The table lists 10 nitrogen interstitials with their maximum atomic spin moment, maximum gap near the Fermi level and defect formation energy, calculated with r2SCAN in the unnamed plane-wave code.

```json
[
  {"crystal": "YGa2N3", "crystal structure": "P3m1", "defect": "N interstitial, cell of 25 atoms", "max. spin moment of an atom (μB)": 0.30, "max. gap near the Fermi level (eV)": 0.50, "defect formation energy (eV)": 2.1},
  {"crystal": "ScInN2", "crystal structure": "Cm", "defect": "N interstitial, cell of 37 atoms", "max. spin moment of an atom (μB)": 0.19, "max. gap near the Fermi level (eV)": 0.67, "defect formation energy (eV)": 2.7},
  {"crystal": "Sc2GaIn2N5", "crystal structure": "Cm", "defect": "N interstitial, cell of 31 atoms", "max. spin moment of an atom (μB)": 0.19, "max. gap near the Fermi level (eV)": 0.76, "defect formation energy (eV)": 2.9},
  {"crystal": "Sc2InN3", "crystal structure": "P-3m1", "defect": "N interstitial, +3% biaxial strain in the (0001) plane, cell of 25 atoms", "max. spin moment of an atom (μB)": 0.19, "max. gap near the Fermi level (eV)": 0.49, "defect formation energy (eV)": 3.3},
  {"crystal": "ScGa5N6", "crystal structure": "R3", "defect": "N interstitial, cell of 25 atoms", "max. spin moment of an atom (μB)": 0.32, "max. gap near the Fermi level (eV)": 0.71, "defect formation energy (eV)": 3.3},
  {"crystal": "Sc3AlIn2N6", "crystal structure": "P31m", "defect": "N interstitial, cell of 37 atoms", "max. spin moment of an atom (μB)": 0.22, "max. gap near the Fermi level (eV)": 0.65, "defect formation energy (eV)": 3.4},
  {"crystal": "SiGe5N8", "crystal structure": "I-4", "defect": "N interstitial, cell of 29 atoms", "max. spin moment of an atom (μB)": 0.23, "max. gap near the Fermi level (eV)": 0.84, "defect formation energy (eV)": 4.2},
  {"crystal": "Li2PNO2", "crystal structure": "Cmc2_1", "defect": "N interstitial, cell of 49 atoms", "max. spin moment of an atom (μB)": 0.21, "max. gap near the Fermi level (eV)": 3.79, "defect formation energy (eV)": 4.4},
  {"crystal": "Si5GeN8", "crystal structure": "R-3m", "defect": "N interstitial, cell of 29 atoms", "max. spin moment of an atom (μB)": 0.32, "max. gap near the Fermi level (eV)": 1.26, "defect formation energy (eV)": 5.8},
  {"crystal": "BC2N", "crystal structure": "P222_1", "defect": "N interstitial, −0.8% biaxial strain in the (010) plane, cell of 65 atoms", "max. spin moment of an atom (μB)": 0.27, "max. gap near the Fermi level (eV)": 1.99, "defect formation energy (eV)": 8.2}
]
```

As a rule, the maximum gap near the Fermi level rises with the defect formation energy in this table. The N interstitial in Sc3AlIn2N6 and the N interstitial in Sc2GaIn2N5 run against this. The N interstitial in Sc3AlIn2N6 has the higher defect formation energy (3.4 eV against 2.9 eV), but its maximum gap near the Fermi level, 0.65 eV, is smaller than the 0.76 eV of the N interstitial in Sc2GaIn2N5. The N interstitial in Sc2InN3 and the N interstitial in ScInN2 likewise depart from the tendency. The defect formation energy of the N interstitial in Sc2InN3 is higher (3.3 eV against 2.7 eV), but its maximum gap near the Fermi level, at 0.49 eV, is smaller than the 0.67 eV of the N interstitial in ScInN2. A mean maximum gap near the Fermi level of 0.66 eV is found for the 5 crystals that contain scandium, against 1.68 eV for the rest. Maximum gap near the Fermi level: maximum for the N interstitial in Li2PNO2 (3.79 eV), minimum for the N interstitial in Sc2InN3 (0.49 eV). Defect energies are given for neutral defects, with atoms exchanged with the pure elements.